### A data brief on films that contain oxygen: electron affinity and band gap

For 7 films that contain oxygen, the electron affinity and band gap were calculated with PBE, using Quantum ESPRESSO 7.5, and are listed in the table.

| crystal | crystal structure | film | electron affinity (eV) | band gap (eV) |
|---|---|---|---|---|
| MgO(001) | rock salt | 17.0 Å | 1.6 | 3.613 |
| MgBeO2(11-20) | P3m1 | 9.1 Å | 1.9 | 3.500 |
| Li2O(111) | antifluorite | 21.4 Å | 1.0 | 2.969 |
| Ti2N2O(010) | Cmc2_1 | 6.1 Å | 2.8 | 2.056 |
| AlInCdO4(11-20) | R3m | 5.0 Å | 4.7 | 0.890 |
| AlInCu2O4(010) | C2/m | 6.2 Å | 4.3 | 0.429 |
| Ag2O(111) | Pn-3m | 11.1 Å | 4.7 | 0.351 |

As a rule, the electron affinity is smaller where the band gap is larger, though the trend is not strict. For MgO(001) and Li2O(111), the relation is reversed. The band gap of MgO(001) is larger (3.613 eV against 2.969 eV), but its electron affinity is larger (1.6 eV against 1.0 eV).